# Calculated elastic constant C12, volume per atom, density and maximum atomic spin moment for crystals of two elements

Below are the elastic constant C12, volume per atom, density and maximum atomic spin moment for 7 crystals of two elements, calculated with r2SCAN as implemented in the unnamed plane-wave code.

| crystal | structure | C12 (GPa) | volume per atom (Å³) | density (g/cm³) | max. spin moment of an atom (μB) |
|---|---|---|---|---|---|
| Gd2C | R-3m | 37.05 | 23.59 | 7.7 | 7.2 |
| CrPt4 | I4/m | 181.46 | 15.02 | 18.4 | 3.2 |
| CoPt7 | Fm-3m | 219.22 | 14.95 | 19.8 | 2.4 |
| Co3As | Pm-3n | 107.32 | 11.67 | 9.0 | 1.7 |
| CoGe | CsCl type | 127.74 | 12.15 | 9.0 | 1.0 |
| VO2 | I4/mmm | 83.55 | 23.28 | 2.0 | 0.8 |
| LiNi8 | I4/mmm | 63.59 | 10.55 | 8.3 | 0.7 |

The elastic constant C12 spans from 37.05 GPa for Gd2C up to 219.22 GPa for CoPt7. Crystals with a higher density tend to have a higher elastic constant C12 as well, though the trend is not strict. One pair that goes against the trend is Gd2C and VO2. The density is 7.7 g/cm³ for Gd2C and 2.0 g/cm³ for VO2, while the elastic constant C12 is 37.05 GPa and 83.55 GPa, so the elastic constant C12 of Gd2C is lower despite its higher density. Taking only the 3 crystals that contain cobalt, the average elastic constant C12 is 151.43 GPa, compared with 91.41 GPa for those that do not.